I've put the Young's modulus, transverse speed of sound and density of states at the Fermi level of 7 crystals that contain tungsten into the table below. The figures come from PBE calculations run in the unnamed code. Just to be clear, the mean atomic masses are not computed results but are simply derived from the formulae.

```
crystal,Young's modulus (GPa),mean atomic mass (u),transverse speed of sound (km/s),DOS at the Fermi level (states/eV per atom)
WPb2 (P6_422),82.4,199.41,1.4,0.81
TaW (Cmmm),199.3,182.39,2.0,0.77
TiWO4 (Cmmm),284.5,49.28,3.9,0.63
NbW (Cmmm),210.7,138.37,2.4,0.62
WN (WC type),432.3,98.92,3.2,0.51
VWO4 (Cmmm),290.0,49.80,3.8,0.42
WSi2 (I4/mmm),442.2,80.00,4.4,0.07
```

On the whole, crystals with a higher transverse speed of sound have a lower mean atomic mass, though not without exceptions. WSi2 has a higher transverse speed of sound than TiWO4 (4.4 km/s against 3.9 km/s), but its mean atomic mass, 80.00 u, is higher than that of TiWO4, 49.28 u. The transverse speed of sound is highest for WSi2, at 4.4 km/s, and lowest for WPb2, at 1.4 km/s.